**Screening of mercury vacancies in crystals that contain tellurium: outward shift of the neighbours and maximum shift of a host atom**

Listed below are the outward shift of the neighbours and maximum shift of a host atom of 10 mercury vacancies in crystals that contain tellurium, as obtained from calculations at the r2SCAN level with VASP.

```json
[
  {"crystal": "Be2Hg5Te7", "crystal structure": "R3m", "defect": "Hg vacancy (site 4 of 5), cell of 41 atoms", "mean outward shift of neighbours (Å)": -0.341, "max. shift of a host atom (Å)": 0.360},
  {"crystal": "Hg2TeS", "crystal structure": "P6_3mc", "defect": "Hg vacancy (next to 1 S and 3 Te), cell of 31 atoms", "mean outward shift of neighbours (Å)": -0.299, "max. shift of a host atom (Å)": 0.337},
  {"crystal": "Hg3Te2S", "crystal structure": "P3m1", "defect": "Hg vacancy (next to 4 Te), cell of 23 atoms", "mean outward shift of neighbours (Å)": -0.289, "max. shift of a host atom (Å)": 0.327},
  {"crystal": "ZnCd2Hg3Te6", "crystal structure": "P3m1", "defect": "Hg vacancy (site 3 of 3), cell of 35 atoms", "mean outward shift of neighbours (Å)": -0.268, "max. shift of a host atom (Å)": 0.279},
  {"crystal": "HgTe", "crystal structure": "wurtzite", "defect": "Hg vacancy, cell of 35 atoms", "mean outward shift of neighbours (Å)": -0.256, "max. shift of a host atom (Å)": 0.265},
  {"crystal": "CdHg3Te4", "crystal structure": "P-43m", "defect": "Hg vacancy, cell of 31 atoms", "mean outward shift of neighbours (Å)": -0.256, "max. shift of a host atom (Å)": 0.257},
  {"crystal": "Cd2HgTe3", "crystal structure": "I-4m2", "defect": "Hg vacancy, cell of 29 atoms", "mean outward shift of neighbours (Å)": -0.251, "max. shift of a host atom (Å)": 0.253},
  {"crystal": "MgCdHgTe3", "crystal structure": "Imm2", "defect": "Hg vacancy, cell of 29 atoms", "mean outward shift of neighbours (Å)": -0.248, "max. shift of a host atom (Å)": 0.261},
  {"crystal": "Hg6Te3Se2S", "crystal structure": "P3m1", "defect": "Hg vacancy (site 6 of 6), cell of 35 atoms", "mean outward shift of neighbours (Å)": -0.161, "max. shift of a host atom (Å)": 0.290},
  {"crystal": "ZnHgTeS", "crystal structure": "P3m1", "defect": "Hg vacancy, cell of 35 atoms", "mean outward shift of neighbours (Å)": -0.137, "max. shift of a host atom (Å)": 0.253}
]
```

Averaged over the 4 crystals that contain cadmium, the maximum shift of a host atom is 0.263 Å. The remaining crystals average 0.305 Å. For most pairs of crystals in the table, the one with the larger outward shift of the neighbours has the smaller maximum shift of a host atom. One departure from the trend concerns the Hg vacancy in Hg6Te3Se2S and the Hg vacancy in CdHg3Te4. With −0.161 Å against −0.256 Å, the Hg vacancy in Hg6Te3Se2S has the larger outward shift of the neighbours, but its maximum shift of a host atom (0.290 Å) is larger than that of the Hg vacancy in CdHg3Te4 (0.257 Å).